For 8 crystals of the NiAs type that contain tellurium, the table shows formation energy and lattice parameter a. These are results of SevenNet-0 calculations run in SevenNet.

\begin{tabular}{lrr}
\hline
crystal & formation energy (eV/atom) & a (Å) \\
\hline
FeTe & -0.025 & 4.09 \\
GeTe & -0.073 & 4.20 \\
CoTe & -0.099 & 3.91 \\
NiTe & -0.199 & 4.03 \\
PtTe & -0.259 & 4.27 \\
TiTe & -0.667 & 3.70 \\
MgTe & -0.806 & 4.21 \\
ZrTe & -0.833 & 3.76 \\
\hline
\end{tabular}

PtTe has the largest lattice parameter a in the table, at 4.27 Å, and TiTe the smallest, at 3.70 Å. The formation energy and the lattice parameter a show no obvious connection here.